The density, formation energy and mean nearest-neighbour distance of 9 crystals of space group Pmmm that contain sulfur were calculated with PBE in the unnamed plane-wave code, and the results are collected in the following table. The mean atomic mass is fixed by the formula, so it is not among the calculated results.

```
crystal     density (g/cm³)  formation energy (eV/atom)  mean nearest-neighbour distance (Å)  mean atomic mass (u)
Cd3Hg3Te5S              8.1                       -0.16                                 2.95                   134
Ge3Pb3Te5S              6.8                       -0.15                                 3.08                   126
SiSn3S8                 3.9                       -0.17                                 2.47                    53
Cd3Ge3Te5S              6.4                       -0.19                                 2.93                   102
HfTi2VS8                4.0                       -1.10                                 2.40                    48
YCd4SbS3O               5.4                       -0.73                                 2.53                    77
Cd3Pb3Te5S              7.3                       -0.30                                 3.07                   136
Zn3Cd3Te5S              6.6                       -0.23                                 2.86                   100
MgZnCd2S4               4.8                       -0.71                                 2.66                    55
```

- If we order the crystals by mean atomic mass, the mean nearest-neighbour distance mostly increases along the list, so a higher mean atomic mass tends to come with a larger mean nearest-neighbour distance.
- One exception is Cd3Hg3Te5S compared with Ge3Pb3Te5S. Its mean atomic mass of 134 u exceeds the 126 u of Ge3Pb3Te5S, while its mean nearest-neighbour distance of 2.95 Å is smaller than the 3.08 Å of Ge3Pb3Te5S.
- Of all the crystals in the table, Ge3Pb3Te5S has the largest mean nearest-neighbour distance, 3.08 Å, and HfTi2VS8 the smallest, 2.40 Å.

The calculations use PBE, which usually gives slightly larger volumes than measured and therefore slightly lower densities.